Calculations with SevenNet-l3i5+D3(BJ) in SevenNet were carried out for 7 crystals that contain hydrogen, and the resulting mean nearest-neighbour distance and formation energy are tabulated below. Unlike the other columns, the mean atomic mass is obtained from the formula alone and was not calculated.

```
crystal                mean atomic mass (u)  mean nearest-neighbour distance (Å)  formation energy (eV/atom)
KPH2SeO3 (Cm)                            25                                1.532                     -1.5011
Na2CaH2Cl2 (P4/mmm)                      23                                2.534                     -1.1724
SnH22C16Br6N2F2 (P-1)                    18                                1.331                     -0.3647
LiScH2F2 (R3m)                           15                                2.059                     -1.8457
CuH12C4N20Cl2 (P4nc)                     12                                1.233                     -0.1053
H6SeC8 (P2_1)                            12                                1.218                      0.0033
H2O (C222_1)                              6                                1.077                     -1.0289
```

On the whole, a higher mean atomic mass is accompanied by a larger mean nearest-neighbour distance, though some exceptions occur. If KPH2SeO3 is compared with Na2CaH2Cl2, the tendency is seen to be reversed. The mean atomic mass of KPH2SeO3 (25 u) is higher than that of Na2CaH2Cl2 (23 u), whereas its mean nearest-neighbour distance (1.532 Å) is smaller than that of Na2CaH2Cl2 (2.534 Å).